Here you find 8 crystals that contain hydrogen. For each of them, the transverse speed of sound, bulk modulus, minimum optical phonon frequency and density were calculated with LDA in Quantum ESPRESSO, and the table shows the results.

| crystal | structure | transverse speed of sound (km/s) | bulk modulus (GPa) | min. optical phonon at Γ (cm⁻¹) | density (g/cm³) |
|---|---|---|---|---|---|
| SrIn2H2 | P-3m1 | 2.33 | 45 | 89 | 5.922 |
| CaH2 | fluorite | 4.28 | 50 | 730 | 1.881 |
| BaHF | half-Heusler | 2.32 | 51 | 197 | 4.599 |
| MgH2 | rutile | 4.75 | 55 | 184 | 1.500 |
| LaH2 | fluorite | 2.45 | 70 | 858 | 5.447 |
| BeH2 | rutile | 7.93 | 90 | 249 | 1.127 |
| NbH2 | fluorite | 3.47 | 200 | 1136 | 6.948 |
| VH2 | fluorite | 4.48 | 201 | 1237 | 4.978 |

Of all crystals in the table, VH2 has the highest bulk modulus (201 GPa), and SrIn2H2 has the lowest bulk modulus (45 GPa). Crystals with a higher bulk modulus tend to have a higher minimum optical phonon frequency as well. One exception is MgH2, whose bulk modulus of 55 GPa is higher than the 50 GPa of CaH2, whilst its minimum optical phonon frequency, 184 cm⁻¹, is lower than 730 cm⁻¹. Compare CaH2 and BaHF. Their bulk modulus is almost equal, at 50 GPa and 51 GPa, while the minimum optical phonon frequency is 730 cm⁻¹ for CaH2 and 197 cm⁻¹ for BaHF.